This table gives calculated band gaps for 10 crystals that contain silicon. The calculations used TASK and were run in GPAW 26.7.0. Relaxation of the structures was done separately, with PBEsol. The mean atomic mass comes straight from the formula, not from the calculations.

| crystal | structure | mean atomic mass (u) | band gap (eV) |
|---|---|---|---|
| Cu2HgSiTe3S | Cm | 96.33 | 0.48 |
| Au2HgSiTe3S | Cm | 129.68 | 0.62 |
| Si7Ge | P-4m2 | 33.65 | 0.97 |
| Ag2HgSiTe3S | Cm | 107.41 | 1.00 |
| HfSi4C5 | I-4m2 | 35.09 | 1.12 |
| SiGePbN4 | I2_12_12_1 | 51.99 | 1.18 |
| SiO2 | fluorite | 20.03 | 3.76 |
| Si3N4 | Fd-3m | 20.04 | 4.87 |
| Mg2SiGeO6 | Cm | 24.53 | 5.30 |
| Si3N4 | I-43d | 20.04 | 5.67 |

As a rule, a larger band gap comes with a lower mean atomic mass here, with some exceptions. Compare SiGePbN4 and Si7Ge. The band gap is 1.18 eV for SiGePbN4 and 0.97 eV for Si7Ge, so SiGePbN4 has the larger band gap. Still, its mean atomic mass of 51.99 u is higher than the 33.65 u of Si7Ge. Likewise, Mg2SiGeO6 has a larger band gap than SiO2, at 5.30 eV against 3.76 eV, and still a higher mean atomic mass, at 24.53 u against 20.03 u.